Calculated density of states near the Fermi level and work function for sheets that contain sulfur

Calculated values of the density of states near the Fermi level and work function are reported for 12 sheets that contain sulfur. All calculations were performed with CP2K at the PBEsol level. Prior to these calculations, all structures were relaxed with PBE+D3(BJ).

| crystal | form | DOS within 0.2 eV of the Fermi level (states/eV per atom) | work function (eV) |
|---|---|---|---|
| TiMoS4 | 2 layers | 0.541 | 6.27 |
| NbWSe2S2 | 2 layers | 0.408 | 5.60 |
| ReSeS | 2 layers | 0.596 | 4.14 |
| NbWMoS6 | 2 layers | 0.378 | 5.94 |
| ReWMo2S8 | single layer | 0.397 | 4.31 |
| TaMoSe2S2 | single layer | 0.595 | 5.68 |
| NbWS4 | 3 layers | 0.473 | 6.04 |
| TaS2 | parallel, S over S | 0.728 | 6.04 |
| HfVS4 | single layer | 0.457 | 5.92 |
| NbMoS4 | 3 layers | 0.498 | 6.13 |
| TaNbPdS6 | 2 layers | 0.164 | 5.66 |
| NbSeS | 2 layers | 0.854 | 5.75 |

The highest density of states near the Fermi level is found for NbSeS (0.854 states/eV per atom), the lowest for TaNbPdS6 (0.164 states/eV per atom). Within this table, the work function shows no systematic dependence on the density of states near the Fermi level. ReSeS and TaMoSe2S2 have nearly the same density of states near the Fermi level (0.596 states/eV per atom and 0.595 states/eV per atom) but clearly different work functions (4.14 eV and 5.68 eV).